**Table of net spin moments per atom for crystals of two elements**

Below are net spin moments per atom of 8 crystals of two elements. We calculated them with FLEUR at the LDA (VWN) level. All calculations start from structures relaxed with PBEsol. The column for mean atomic mass comes from the formula alone.

| crystal | mean atomic mass (u) | net moment per atom (μB) |
|---|---|---|
| GdAs (rock salt) | 116.09 | 3.492 |
| Fe3Ge (Cu3Au type) | 60.04 | 1.536 |
| Co2Pd (CdI2 type) | 74.76 | 1.226 |
| CoRh (WC type) | 80.92 | 1.073 |
| Mn5Mo3 (P4/mmm) | 70.32 | 0.567 |
| CoH (rock salt) | 29.97 | 0.553 |
| Ni3Cu4 (I4/mmm) | 61.47 | 0.102 |
| TiPt2 (Cmmm) | 146.01 | 0.000 |

Sorting by net spin moment per atom does not bring any clear order into the mean atomic mass. The net spin moment per atom ranges from 0.000 μB for TiPt2 to 3.492 μB for GdAs.